Values of distance to the site's neighbours, change in volume per atom and substitution energy are given for 10 point defects in crystals that contain germanium. All were calculated with PET-OMat-S in UPET.

```
crystal     crystal structure                      defect  mean distance to neighbours (Å)  change in volume (%)  substitution energy (eV)
Hf2GeO6                  C222   B-doped, cell of 36 atoms                             1.47                 -5.60                     0.105
SiGe2Sn3                 P3m1   N-doped, cell of 24 atoms                             2.29                 -3.90                     1.368
Ge3N4                   I-43d   B-doped, cell of 28 atoms                             1.61                 -3.82                    -0.003
SiGe                    P-3m1  As-doped, cell of 32 atoms                             2.47                  0.09                     0.204
Si9Ge5                    R3m  As-doped, cell of 42 atoms                             2.48                  0.15                     0.240
Ge2SnTe2Se               P3m1  Br-doped, cell of 24 atoms                             3.13                  1.47                     0.162
CdCu2GeS4              Pmn2_1  Cl-doped, cell of 32 atoms                             2.60                  1.91                     0.290
SiGe4SnN8                C2/m  Sb-doped, cell of 28 atoms                             2.05                  2.72                     1.738
Mg4SiGe                P4/mmm  Bi-doped, cell of 24 atoms                             2.92                  3.33                     1.771
GeSnO4                   Cmmm  In-doped, cell of 24 atoms                             2.15                  4.77                     1.910
```

The largest change in volume per atom in the table belongs to In-doped GeSnO4 (4.77 %), the smallest change in volume per atom to B-doped Hf2GeO6 (-5.60 %). The table shows a tendency for the substitution energy to be higher in crystals whose change in volume per atom is larger. The tendency does not hold in every case. Compare Br-doped Ge2SnTe2Se and N-doped SiGe2Sn3: the former has the larger change in volume per atom (1.47 % against -3.90 %), but its substitution energy is lower (0.162 eV against 1.368 eV).

Neutral defects only. The reference for exchanged atoms is the pure elements.